### Density of states near the Fermi level and defect formation energy of sulfur vacancies in crystals that contain sulfur

This entry covers 6 sulfur vacancies in crystals that contain sulfur. Their density of states near the Fermi level and defect formation energy come from PBE calculations run in Quantum ESPRESSO.

```
crystal  crystal structure                                     defect  DOS within 0.4 eV of the Fermi level (states/eV per atom)  defect formation energy (eV)
Cu2SeS                P3m1  S vacancy (site 2 of 3), cell of 35 atoms                                                       0.42                         1.367
Ti4TeS3              P-6m2  S vacancy (site 1 of 2), cell of 31 atoms                                                       0.79                         4.189
B2TeS2                   –         S vacancy, sheet, cell of 34 atoms                                                       0.35                         3.783
V3S4                P6_3/m  S vacancy (6-fold site), cell of 27 atoms                                                       0.65                         2.389
Hf2S              P6_3/mmc                S vacancy, cell of 23 atoms                                                       0.48                         0.972
CuS               P6_3/mmc  S vacancy (5-fold site), cell of 35 atoms                                                       0.38                         2.590
```

The S vacancy in Ti4TeS3 has the highest defect formation energy in the table, at 4.189 eV, and the S vacancy in Hf2S the lowest, at 0.972 eV. The defect formation energy and the density of states near the Fermi level vary largely independently of each other across the table. The defects carry no charge, and the energies assume atoms are exchanged with the pure elements.